### Properties of manganese-doped crystals: change in volume per atom and distance to the site's neighbours

Listed here are 10 manganese-doped crystals together with their change in volume per atom and distance to the site's neighbours. All values were obtained from CHGNet 0.3.0 calculations carried out in the chgnet package.

| crystal | crystal structure | defect | change in volume (%) | mean distance to neighbours (Å) |
|---|---|---|---|---|
| FeNi3 | Cu3Au type | Mn-doped, cell of 32 atoms | 0.2 | 2.50 |
| Al2CoO4 | spinel | Mn-doped, cell of 28 atoms | 1.0 | 2.03 |
| SrCuP | P6_3/mmc | Mn-doped, cell of 24 atoms | 0.5 | 2.29 |
| FePt3 | P4/mmm | Mn-doped, cell of 32 atoms | -0.3 | 2.73 |
| Si3N4 | P6_3/m | Mn-doped, cell of 42 atoms | 1.1 | 1.83 |
| CrF2 | P2_1/c | Mn-doped, −1.2% biaxial strain in the (100) plane, cell of 36 atoms | -0.9 | 2.09 |
| Fe3O4 | Fd-3m | Mn-doped, cell of 28 atoms | 2.7 | 2.07 |
| ZnO | zinc blende | Mn-doped, cell of 54 atoms | 0.5 | 2.08 |
| MgZn4O5 | R3m | Mn-doped, cell of 30 atoms | 0.8 | 2.08 |
| MgZnO2 | Pmn2_1 | Mn-doped, cell of 32 atoms | 0.7 | 2.08 |

Among these crystals, Mn-doped FePt3 shows the largest distance to the site's neighbours (2.73 Å), while Mn-doped Si3N4 shows the smallest (1.83 Å). There is a general tendency for the distance to the site's neighbours to be smaller when the change in volume per atom is larger. Against this tendency, the distance to the site's neighbours of Mn-doped FeNi3 is larger than that of Mn-doped CrF2, 2.50 Å as opposed to 2.09 Å, even though Mn-doped FeNi3 has the larger change in volume per atom of the two (0.2 % as opposed to -0.9 %). For the 3 crystals that contain iron, the mean distance to the site's neighbours comes to 2.43 Å, whereas the other crystals average 2.07 Å.